### Band gaps across crystals of space group Imm2, calculated values

The table below lists the band gaps of 10 crystals of space group Imm2, which I calculated with rVV10 in VASP 6.6.1. Structural relaxation was done separately, with PBE, before the calculations reported here. Mean atomic mass is fixed by the formula, so it is not a result of these calculations.

<table>
<tr><th>crystal</th><th>band gap (eV)</th><th>mean atomic mass (u)</th></tr>
<tr><td>YScInN3</td><td>1.2</td><td>48.45</td></tr>
<tr><td>MgZr3Si4</td><td>0.0</td><td>51.29</td></tr>
<tr><td>ScZr3Si4</td><td>0.0</td><td>53.87</td></tr>
<tr><td>MnGe3Se2S2</td><td>0.0</td><td>61.86</td></tr>
<tr><td>AlIn4P5</td><td>0.7</td><td>64.11</td></tr>
<tr><td>PtGe3Se2S2</td><td>0.0</td><td>79.38</td></tr>
<tr><td>Ge3PbSe2S2</td><td>0.5</td><td>80.89</td></tr>
<tr><td>Sc2GeTe2Se2</td><td>0.4</td><td>82.24</td></tr>
<tr><td>Sc2GeTe3Se</td><td>0.3</td><td>89.19</td></tr>
<tr><td>GaIn2Sb2As</td><td>0.0</td><td>102.97</td></tr>
</table>

Comparing mean atomic mass with band gap across these crystals gives no recognisable trend.